Crystals of space group I4/mmm: maximum zone-centre phonon frequency without LO shift, shear modulus and minimum optical phonon frequency

The table below lists the maximum zone-centre phonon frequency without LO shift, shear modulus and minimum optical phonon frequency of 12 crystals of space group I4/mmm. All values were calculated with PET-MAD-S 1.6 in UPET 0.3.1.

```
crystal   max. phonon at Γ, no LO shift (cm⁻¹)  shear modulus (GPa)  min. optical phonon at Γ (cm⁻¹)
MoSi2                                   421.99               182.68                              272
HfTi2CN2                                616.81               161.30                              162
ZrNb2CN2                                616.78               128.25                              134
Zr2TaC2N                                561.23               150.02                              114
Nb2W3                                   218.40                77.91                               94
In3AsP2                                 246.47                41.30                               45
ZnHg2N2                                 639.04                21.99                               38
BaGe2P2                                 185.47                 5.89                               32
K3Na2Br5                                168.19                10.52                               29
Ba3PtO4                                 625.83                29.36                              −29
Ba3NiO4                                 591.17                32.89                              −53
Ba3PdO4                                 617.34                26.87                              −57
```

In the shear modulus column, the top value is found for MoSi2 and the bottom value for BaGe2P2, 182.68 GPa and 5.89 GPa respectively. As a rule, where the shear modulus is higher, the minimum optical phonon frequency is higher too. Ba3NiO4 and ZnHg2N2 go against this tendency: Ba3NiO4 has the higher shear modulus (32.89 GPa against 21.99 GPa), yet its minimum optical phonon frequency is lower, −53 cm⁻¹ against 38 cm⁻¹. A remark on reading the table: imaginary phonon frequencies are written as negative numbers. If one occurs, the structure cannot be stable in this form.